Using HSE06 in VASP 6.6.1, we calculated the maximum zone-centre phonon frequency without LO shift and volume per atom of 13 crystals that contain magnesium, and the results are collected in the table below. Unlike the other columns, the mean atomic mass was not calculated but simply read off the chemical formula.

```
crystal                mean atomic mass (u)  max. phonon at Γ, no LO shift (cm⁻¹)  volume per atom (Å³)
Mg2AlAgSe4 (I-42m)                     62.4                                359.34                25.516
CsMg4As2P (P4/mmm)                     51.4                                325.38                26.325
MgHgS2 (R-3m)                          72.3                                393.28                24.344
Mg3CdTe4 (P-43m)                       87.0                                269.80                34.072
MgInSb (half-Heusler)                  87.0                                143.48                29.360
Mg4TeSe3 (Pm-3m)                       57.7                                273.58                21.817
RbMg4As2P (P4/mmm)                     45.4                                327.91                25.449
MgO (rock salt)                        20.2                                399.56                 9.255
MgZnS2 (P-4m2)                         38.5                                349.00                21.266
Mg3BN3 (P4/mmm)                        18.0                               1796.70                10.624
MgSe (rock salt)                       51.6                                182.55                20.305
MgTe (wurtzite)                        76.0                                264.01                33.684
MgO2 (Pa-3)                            18.8                                987.73                 9.397
```

No crystal in the table has a maximum zone-centre phonon frequency without LO shift above that of Mg3BN3, which comes to 1796.70 cm⁻¹, and none falls below that of MgInSb, at 143.48 cm⁻¹. Where the mean atomic mass is higher, the maximum zone-centre phonon frequency without LO shift is usually lower. The comparison of MgHgS2 with CsMg4As2P goes against the trend. With 72.3 u to 51.4 u, MgHgS2 has the higher mean atomic mass, but with 393.28 cm⁻¹ to 325.38 cm⁻¹, its maximum zone-centre phonon frequency without LO shift is the higher of the two.